Crystals of space group P4mm that contain arsenic: net spin moment per atom, formation energy and density of states near the Fermi level

For 7 crystals of space group P4mm that contain arsenic, the net spin moment per atom, formation energy and density of states near the Fermi level were calculated with PBEsol, using GPAW 26.7.0. The results are given in the following table. Calculations of this kind do not show whether all of these crystals can be made, and some of them exist only on paper.

| crystal | net moment per atom (μB) | formation energy (eV/atom) | DOS within 0.2 eV of the Fermi level (states/eV per atom) |
|---|---|---|---|
| Mn2Cu2AsP | 0.00 | -0.1433 | 0.334 |
| Mn2Au2SbAs | 0.05 | 0.1386 | 0.518 |
| Mn2Zn2SbAs | 0.04 | 0.0581 | 0.691 |
| Mn2Ag2SbAs | 0.03 | 0.1848 | 0.372 |
| Mn2Cu2SbAs | 0.04 | 0.0849 | 0.363 |
| Fe2Cu2AsP | 0.04 | -0.0455 | 0.723 |
| Fe4SbAs | 1.16 | 0.0176 | 0.932 |

The data show that a higher density of states near the Fermi level is usually found alongside a larger net spin moment per atom. One departure from this concerns Mn2Au2SbAs and Fe2Cu2AsP. Although the net spin moment per atom of Mn2Au2SbAs is larger, at 0.05 μB against 0.04 μB, its density of states near the Fermi level is lower, at 0.518 states/eV per atom against 0.723 states/eV per atom. The density of states near the Fermi level grows at each step of the series Mn2Cu2SbAs 0.363 states/eV per atom, Mn2Ag2SbAs 0.372 states/eV per atom, Mn2Au2SbAs 0.518 states/eV per atom, in which one element descends its group.